Results for crystals that contain tantalum (shear modulus and density of states near the Fermi level)

Here are 7 crystals that contain tantalum. For each I give the shear modulus and density of states near the Fermi level as I calculated them at the PBE level with CP2K.

\begin{tabular}{lrr}
\hline
crystal & shear modulus (GPa) & DOS within 0.2 eV of the Fermi level (states/eV per atom) \\
\hline
TaAlRu2 (Heusler) & 137.1 & 0.03 \\
ScTaC2 (R-3m) & 178.9 & 0.14 \\
TaSi2 (I4/mmm) & 142.2 & 0.28 \\
TiTaC2 (P4/mmm) & 219.5 & 0.30 \\
TaC (rock salt) & 223.6 & 0.31 \\
TaGe2 (P6\_222) & 102.1 & 0.38 \\
TaRh6W (P4/mmm) & 163.1 & 0.57 \\
\hline
\end{tabular}

TaRh6W comes out on top in density of states near the Fermi level at 0.57 states/eV per atom, while TaAlRu2 sits at the bottom with 0.03 states/eV per atom. I can't find any clear relation between density of states near the Fermi level and shear modulus in this table.